The density and net spin moment per atom of crystals of three elements

We calculated the density and net spin moment per atom of 8 crystals of three elements. The calculations used LDA and were run in VASP. Unlike the other columns, the mean atomic mass was not calculated. It is taken from the formula.

<table>
<tr><th>crystal</th><th>density (g/cm³)</th><th>mean atomic mass (u)</th><th>net moment per atom (μB)</th></tr>
<tr><td>Re2TeSe3 (P3m1)</td><td>10.144</td><td>123</td><td>0.00</td></tr>
<tr><td>Co5AgSn2 (Pm)</td><td>10.353</td><td>80</td><td>0.55</td></tr>
<tr><td>Co2NiSn (F-43m)</td><td>10.093</td><td>74</td><td>0.54</td></tr>
<tr><td>TiMnCo2 (Heusler)</td><td>8.015</td><td>55</td><td>1.17</td></tr>
<tr><td>TaVO4 (Pmn2_1)</td><td>7.706</td><td>49</td><td>0.28</td></tr>
<tr><td>TiAlNi (Amm2)</td><td>5.585</td><td>45</td><td>0.10</td></tr>
<tr><td>Mn2SiO4 (I-42m)</td><td>3.693</td><td>29</td><td>1.43</td></tr>
<tr><td>ScTiO3 (R3c)</td><td>4.426</td><td>28</td><td>0.05</td></tr>
</table>

Crystals with a higher density mostly have a higher mean atomic mass as well. Compare Co5AgSn2 with Re2TeSe3. The density is 10.353 g/cm³ for Co5AgSn2 and 10.144 g/cm³ for Re2TeSe3. The mean atomic mass is 80 u for Co5AgSn2 and 123 u for Re2TeSe3, so it is lower for the crystal with the higher density.

The mean density is 5.275 g/cm³ for the 3 crystals that contain oxygen, and 8.838 g/cm³ for the others. With almost equal densities (10.144 g/cm³ and 10.093 g/cm³), Re2TeSe3 and Co2NiSn still differ clearly in mean atomic mass: 123 u against 74 u.